**Crystals of two elements: mean nearest-neighbour distance, Fermi velocity, density of states near the Fermi level and density**

In this table, 13 crystals of two elements appear with their mean nearest-neighbour distance, Fermi velocity, density of states near the Fermi level and density. None of the numbers were measured. All were calculated with PBEsol+D3(BJ) in GPAW.

```
crystal             mean nearest-neighbour distance (Å)  mean Fermi velocity (×10⁵ m/s)  DOS within 0.2 eV of the Fermi level (states/eV per atom)  density (g/cm³)
MgAg (CsCl type)                                 2.7907                          13.386                                                      0.264              6.6
LiAl3 (Cu3Au type)                               2.7959                          11.570                                                      0.320              2.4
InSb (R-3m)                                      2.9700                          10.463                                                      0.581              7.5
LiZn (Fd-3m)                                     2.5722                          10.439                                                      0.293              4.6
InSb (rock salt)                                 2.9688                          10.318                                                      0.582              7.5
GeC (WC type)                                    2.2093                          10.122                                                      0.369              6.6
CaHg (CsCl type)                                 3.1688                           8.197                                                      0.530              8.2
LuBi (rock salt)                                 3.0209                           8.071                                                      0.152             11.6
BaHg (CsCl type)                                 3.4844                           7.144                                                      0.649              8.6
GeC (rock salt)                                  2.1534                           6.956                                                      0.406              7.0
GeC (NiAs type)                                  2.1717                           6.815                                                      0.252              6.9
SrHg (CsCl type)                                 3.3377                           6.634                                                      0.584              8.4
CuCl2 (fluorite)                                 2.5904                           1.979                                                      1.377              4.2
```

The highest density in the table belongs to LuBi, at 11.6 g/cm³, and the lowest to LiAl3, at 2.4 g/cm³. Sorting by density brings out a trend: the mean nearest-neighbour distance is mostly larger where the density is higher, even if not in every case. One exception is GeC (rock salt): its density is higher than that of LiAl3 (7.0 g/cm³ against 2.4 g/cm³), yet its mean nearest-neighbour distance is smaller, at 2.1534 Å against 2.7959 Å. A single element is replaced by the next heavier one from the same group in this series, and the density grows each time: CaHg 8.2 g/cm³, SrHg 8.4 g/cm³, BaHg 8.6 g/cm³.